## Table of distance to the site's neighbours and change in volume per atom for lead-doped crystals

For 7 lead-doped crystals, the table gives the distance to the site's neighbours and change in volume per atom as calculated with MACE-MPA-0 in MACE.

```
crystal  crystal structure                      defect  mean distance to neighbours (Å)  change in volume (%)
La2Sb               I4/mmm  Pb-doped, cell of 30 atoms                           3.4324                   0.7
AgSbTe2               R-3m  Pb-doped, cell of 28 atoms                           3.1815                   2.9
GaP            zinc blende  Pb-doped, cell of 32 atoms                           2.6618                   2.4
LiAgF2                P3m1  Pb-doped, cell of 36 atoms                           2.3979                   2.5
Ga3InN4               P3m1  Pb-doped, cell of 32 atoms                           2.2075                   3.5
AlGaO3                 R-3  Pb-doped, cell of 40 atoms                           2.2040                   3.5
Ca4GeN4             P2_1/c  Pb-doped, cell of 36 atoms                           2.1917                   3.2
```

A larger change in volume per atom is, for the most part, accompanied by a smaller distance to the site's neighbours. The tendency does not hold for Pb-doped Ga3InN4 and Pb-doped Ca4GeN4. Although Pb-doped Ga3InN4 has a larger change in volume per atom (3.5 %, compared with 3.2 %), its distance to the site's neighbours is larger: 2.2075 Å against 2.1917 Å.

No crystal here exceeds Pb-doped La2Sb in distance to the site's neighbours, and none falls below Pb-doped Ca4GeN4. Taking the 3 crystals that contain gallium as a group, their mean distance to the site's neighbours is 2.3578 Å, against 2.8009 Å for all others.